For 9 crystals that contain arsenic, the band gaps were calculated with LDA using FLEUR, and the results are collected in the table. Before these calculations, the structures were relaxed with PBEsol. No calculation was needed for the mean atomic mass, which followed from the formula.

| crystal | structure | band gap (eV) | mean atomic mass (u) |
|---|---|---|---|
| ZrCoAs | half-Heusler | 1.2 | 75 |
| Mg3AsP | Cmme | 0.5 | 36 |
| Li3Ag3AsP | P3m1 | 0.0 | 56 |
| In4SbAsP2 | Pmm2 | 0.0 | 90 |
| Al2GaSbAs2 | I-4m2 | 0.8 | 66 |
| AlInAs2 | R3m | 0.4 | 73 |
| Al2SbAs | Pmn2_1 | 0.8 | 63 |
| Ga4As3P | P-43m | 0.6 | 67 |
| Mg4As2Te | P-6m2 | 0.7 | 54 |

Within this set, knowing the band gap of a crystal said little about its mean atomic mass. We compared the 4 crystals that contain phosphorus with the rest: their mean band gap was 0.3 eV, compared with 0.8 eV for the others. Band gaps calculated with LDA are usually smaller than measured ones.